For 11 point defects in crystals that contain iodine, the maximum atomic spin moment, maximum gap near the Fermi level and change in volume per atom were calculated with PBEsol using Quantum ESPRESSO, and the results are collected in the table below.

```
crystal      crystal structure                      defect  max. spin moment of an atom (μB)  max. gap near the Fermi level (eV)  change in volume (%)
Cs2IF                   P4/mbm   S-doped, cell of 32 atoms                               0.8                                2.44                 −1.85
Cs4IClF2                  P4/m  Se-doped, cell of 32 atoms                               0.7                                3.01                  1.75
RbPb2I5                 I4/mcm                      10% Se                               0.6                                1.71                 −0.92
BaIF                    P4/nmm   S-doped, cell of 24 atoms                               0.4                                2.94                  3.54
Cs2Mg2I3Br3                 Pm                    11.1% Te                               0.4                                2.33                 −0.55
K2PtI6                  P4/mnc  Se-doped, cell of 36 atoms                               0.3                                0.54                 −0.64
CaH12I2O6                 P321  Se-doped, cell of 42 atoms                               0.3                                2.18                 −3.22
Cs2ZrI6                  Fm-3m                      25% Ba                               0.3                                1.86                 −0.84
Na3LiI4                  P-43m  Cd-doped, cell of 32 atoms                               0.3                                2.55                  2.22
CsI3                      Pnma  Te-doped, cell of 32 atoms                               0.2                                1.17                  0.36
LiIO3                     P6_3   W-doped, cell of 30 atoms                               0.1                                2.96                 −4.33
```

Of the crystals listed, S-doped BaIF has the largest change in volume per atom, at 3.54 %, and W-doped LiIO3 the smallest change in volume per atom, at −4.33 %. No clear relationship between the change in volume per atom and the maximum gap near the Fermi level emerges from this table. The 3 crystals that contain fluorine have a mean change in volume per atom of 1.15 %, against −0.99 % for the rest.